### Calculated mean nearest-neighbour distance and surface energy for films with (010) faces that contain oxygen

We start from 16 films with (010) faces that contain oxygen. For each of them the table gives the mean nearest-neighbour distance and surface energy, calculated at the MACE-MPA-0 level with MACE.

| crystal | crystal structure | film | mean nearest-neighbour distance (Å) | surface energy (J/m²) |
|---|---|---|---|---|
| TaNO(010) | P2_1/c | 7.5 Å | 1.9608 | 2.56 |
| Al2O3(010) | Pnnm | 19.4 Å | 1.7291 | 1.60 |
| Ba2LaSbO6(010) | C2/m | 9.1 Å | 2.1789 | 1.23 |
| TiIrO4(010) | P2_1/c | 4.8 Å | 1.9005 | 1.10 |
| SrTaNO2(010) | Pmc2_1 | 5.7 Å | 2.0252 | 0.99 |
| AlGaCu2O4(010) | C2/m | 5.9 Å | 1.8541 | 0.97 |
| GeSnO4(010) | P2_1/c | 9.3 Å | 1.9085 | 0.96 |
| MgZn2CdO4(010) | Cm | 5.0 Å | 1.9610 | 0.91 |
| Cd2SnO4(010) | Pbam | 5.1 Å | 2.1167 | 0.82 |
| Mg3Zn2O5(010) | Immm | 8.6 Å | 2.1265 | 0.71 |
| Nb2O5(010) | Pmmn | 19.5 Å | 1.8862 | 0.69 |
| Ba3IrO6(010) | C2/m | 12.0 Å | 2.1651 | 0.63 |
| TiSnO4(010) | Cmmm | 6.7 Å | 1.9714 | 0.60 |
| NbVO5(010) | Cm | 7.4 Å | 1.7586 | 0.42 |
| NbAlO4(010) | Cmmm | 13.2 Å | 1.9290 | 0.36 |
| Cs3ClO(010) | Pnma | 9.0 Å | 2.8035 | 0.13 |

No crystal in the table exceeds TaNO(010) in surface energy (2.56 J/m²), and none falls below Cs3ClO(010) (0.13 J/m²). Knowing the surface energy of a crystal here tells us little about its mean nearest-neighbour distance. Among the crystals that contain niobium, 3 in number, the surface energy averages 0.49 J/m². The other crystals average 1.02 J/m².